### Table of minimum optical phonon frequency and density for crystals that contain silicon

We calculate the minimum optical phonon frequency and density of 11 crystals that contain silicon with PBEsol, using the unnamed code, and collect the results in the table below.

\begin{tabular}{lrrr}
\hline
crystal & structure & min. optical phonon at Γ (cm⁻¹) & density (g/cm³) \\
\hline
SiGeO4 & P2 & 62.13 & 3.462 \\
YbSi & Cmcm & 92.88 & 7.945 \\
Co4Si3Ge & R3 & 184.80 & 7.488 \\
Si2GeO6 & C2 & 119.47 & 3.180 \\
IrRuSi4 & P4/mmm & 85.87 & 7.464 \\
SiSn & P6\_3mc & 34.94 & 4.528 \\
Si3GeSn2C4 & R3m & 67.79 & 5.111 \\
Co2PdSi6 & P-3m1 & 82.49 & 5.370 \\
SiO2 & P4\_2/mnm & 215.87 & 4.234 \\
Pt5Si3Ge2 & C2/m & -59.42 & 12.454 \\
HfSi2N4 & R3m & 118.74 & 6.813 \\
\hline
\end{tabular}

The density ranges from 3.180 g/cm³ for Si2GeO6 to 12.454 g/cm³ for Pt5Si3Ge2. We find no clear link between minimum optical phonon frequency and density in these data. For the 3 crystals that contain oxygen, the mean density is 3.625 g/cm³. For all others it is 7.147 g/cm³. If a row shows a negative frequency, read it as an imaginary one. It means the structure does not hold in this form.